In the following table, 8 crystals that contain palladium are compared by their mean nearest-neighbour distance and density. These values come from calculations with TM in VASP 6.6.1. The mean atomic mass is included for comparison. It is found from the formula rather than from the calculations.

| crystal | structure | mean atomic mass (u) | mean nearest-neighbour distance (Å) | density (g/cm³) |
|---|---|---|---|---|
| AlCuPd2 | P4/mmm | 75.8 | 2.6192 | 9.4 |
| TiPdSi | Pnma | 60.8 | 2.4760 | 6.9 |
| Ga7Pd3 | Im-3m | 80.7 | 2.5651 | 8.1 |
| Al7Pd3 | Im-3m | 50.8 | 2.5470 | 5.1 |
| Pd2W | I4/mmm | 132.2 | 2.7037 | 14.7 |
| ZnPd3 | Cmmm | 96.2 | 2.6959 | 11.2 |
| AuPd2Sn | P4/mmm | 132.1 | 2.8330 | 13.3 |
| CuPd | CsCl type | 85.0 | 2.5682 | 10.8 |

On the whole, the mean nearest-neighbour distance tends to be larger where the density is higher. TiPdSi departs from this tendency: its density is higher than that of Al7Pd3 (6.9 g/cm³ against 5.1 g/cm³), yet its mean nearest-neighbour distance is smaller (2.4760 Å against 2.5470 Å). The largest mean nearest-neighbour distance is found for AuPd2Sn and the smallest for TiPdSi, with values of 2.8330 Å and 2.4760 Å.